This table covers 11 crystals that contain sulfur. Their band gap and formation energy were calculated with PBE+D3 using CP2K 2026.2. With PBE+D3, calculated band gaps usually come out smaller than measured values.

| crystal | structure | band gap (eV) | formation energy (eV/atom) |
|---|---|---|---|
| Hg4Te2SeS | Aem2 | 0.000 | -0.13 |
| CuSbS2 | Amm2 | 0.000 | -0.11 |
| BiSb3S6 | R3m | 0.296 | -0.29 |
| Sb2S3 | C2/m | 0.663 | -0.26 |
| SO3 | R-3c | 1.559 | -0.31 |
| BaSiSO2 | P4/mmm | 0.000 | -1.69 |
| ZnAl2S4 | I-4 | 3.242 | -1.17 |
| BaSnSO2 | P4/mmm | 0.000 | -1.59 |
| AuSbSeS | R3m | 0.459 | -0.05 |
| MgZn5S6 | P3m1 | 2.163 | -1.00 |
| Sn3Te2S4 | P3m1 | 0.000 | -0.26 |

No clear relation between band gap and formation energy appears in this table. Among the 3 crystals that contain oxygen, the formation energy averages -1.20 eV/atom. The remaining crystals average -0.41 eV/atom. In this set the formation energy is highest for AuSbSeS (-0.05 eV/atom) and lowest for BaSiSO2 (-1.69 eV/atom).